### Table of density of states near the Fermi level, formation energy and volume per atom for crystals that contain indium

This table covers 13 crystals that contain indium. Its columns give the density of states near the Fermi level, formation energy and volume per atom. The numbers come from PBEsol calculations run in VASP 6.6.1.

```
crystal	structure	DOS within 0.2 eV of the Fermi level (states/eV per atom)	formation energy (eV/atom)	volume per atom (Å³)
La2In	P6_3/mmc	1.486	-0.376	30.9
LaIn2Pd	Cmmm	0.571	-0.625	24.1
InAuTeSe	P4mm	0.420	-0.155	23.8
In3CuAg2Sn2	Pm	0.406	0.027	21.5
InWAs3	R-3c	0.496	0.206	21.3
In2Au3	P-3m1	0.271	-0.175	20.7
Zr2InAu2	P4/mbm	0.606	-0.546	20.1
NbInS2	P-6m2	0.311	-0.980	20.1
Sc6InB2Sb	P4/mmm	0.309	-0.584	19.6
InCu2Au2Sb	I4mm	0.304	-0.094	17.7
InPd2As	Pmn2_1	0.280	-0.460	17.4
In2Fe2SeC	P4mm	0.522	0.043	17.3
InRe6GeC2	P4/mmm	0.953	0.504	13.7
```

Sorting the crystals by density of states near the Fermi level does not sort them by volume per atom. No clear link between the two appears here. Which crystal has the highest density of states near the Fermi level? The answer is La2In, with 1.486 states/eV per atom. The lowest density of states near the Fermi level is found for In2Au3, with 0.271 states/eV per atom.